The table below lists the outward shift of the neighbours, defect formation energy and maximum shift of a host atom of 13 point defects in crystals that contain zinc, all calculated with PBE in VASP 6.6.1.

```
crystal     crystal structure                                                                  defect  mean outward shift of neighbours (Å)  defect formation energy (eV)  max. shift of a host atom (Å)
ZnGa2O4                spinel                                            Ga vacancy, cell of 27 atoms                                  0.19                          8.61                          0.204
Mg6ZnCdO8              P4/mmm                              Mg vacancy (site 3 of 3), cell of 31 atoms                                  0.15                          7.04                          0.236
Zn5TeSeS3                 R3m                        Se-on-S antisite (site 3 of 3), cell of 30 atoms                                  0.09                          0.13                          0.112
MgZn3O4                  Pmm2                                     Zn-on-Mg antisite, cell of 32 atoms                                  0.02                          2.45                          0.022
Mg2ZnAsP                 P3m1                                             P vacancy, cell of 29 atoms                                 -0.01                          2.72                          0.315
ZnIn6GeN8                P3m1                               N vacancy (site 3 of 4), cell of 31 atoms                                 -0.02                          0.69                          0.247
ZnSnN2                    R3m                     N vacancy (next to 3 Sn and 1 Zn), cell of 27 atoms                                 -0.02                          1.25                          0.162
Zn4TeSeS2                 R3m                               S vacancy (site 2 of 2), cell of 31 atoms                                 -0.03                          3.41                          0.685
ZnS                  wurtzite  Zn vacancy, −0.5% biaxial strain in the (0001) plane, cell of 35 atoms                                 -0.03                          4.00                          0.072
Mg2Zn3CdS6               P3m1                              Mg vacancy (site 2 of 2), cell of 35 atoms                                 -0.04                          5.64                          0.080
ZnAl6                    R-3m                              Al vacancy (site 1 of 3), cell of 27 atoms                                 -0.04                          0.64                          0.082
Mg4ZnS5                  C2/m                              S vacancy (next to 6 Mg), cell of 29 atoms                                 -0.06                          4.01                          0.069
Mg2ZnTe2S                P3m1                             Te vacancy (next to 4 Mg), cell of 23 atoms                                 -0.35                          3.18                          0.415
```

The S vacancy in Zn4TeSeS2 stands out with the largest maximum shift of a host atom, 0.685 Å, whereas the smallest value, 0.022 Å, is found for the Zn-on-Mg antisite in MgZn3O4. We see no clear connection between the maximum shift of a host atom and the outward shift of the neighbours among these crystals. For the 3 crystals that contain tellurium, the mean maximum shift of a host atom comes to 0.404 Å, and for the rest it comes to 0.149 Å.

Defect energies are given for neutral defects, with the pure elements as the source and sink of atoms.